# Crystals of four elements: volumes per atom

For 12 crystals of four elements, the volumes per atom below were calculated with PBE using the unnamed plane-wave code. The formula, not the calculation, gives the mean atomic mass.

| crystal | structure | volume per atom (Å³) | mean atomic mass (u) |
|---|---|---|---|
| ZnHgTeSe | R3m | 30.0 | 118.1 |
| InAgHg2Se4 | Cm | 29.9 | 117.5 |
| NaEuInHg | P4/nmm | 28.2 | 122.6 |
| NbAu3SeS3 | R3m | 27.0 | 107.4 |
| AlGa2InP4 | Pm | 22.2 | 50.6 |
| Al3GaAs2P2 | R3m | 22.2 | 45.3 |
| NaLuAg8Sb4 | C2/m | 21.9 | 110.6 |
| KAgHN | R3m | 17.3 | 40.5 |
| HfTi2Ta2Si5 | R3m | 17.3 | 77.7 |
| ZrHfCd2O6 | Fm-3m | 14.0 | 59.1 |
| Ga3In3B2N8 | Cm | 12.1 | 43.0 |
| Sc2Al3GaN6 | C2/m | 9.7 | 27.1 |

The volume per atom mostly follows the mean atomic mass, being larger in crystals whose mean atomic mass is higher. The tendency fails for HfTi2Ta2Si5 compared with Al3GaAs2P2: mean atomic mass 77.7 u against 45.3 u, yet volume per atom 17.3 Å³ against 22.2 Å³, so its volume per atom is smaller despite its higher mean atomic mass. Crystals that contain mercury (3 in the table) average 29.4 Å³ in volume per atom, the remaining ones 18.2 Å³.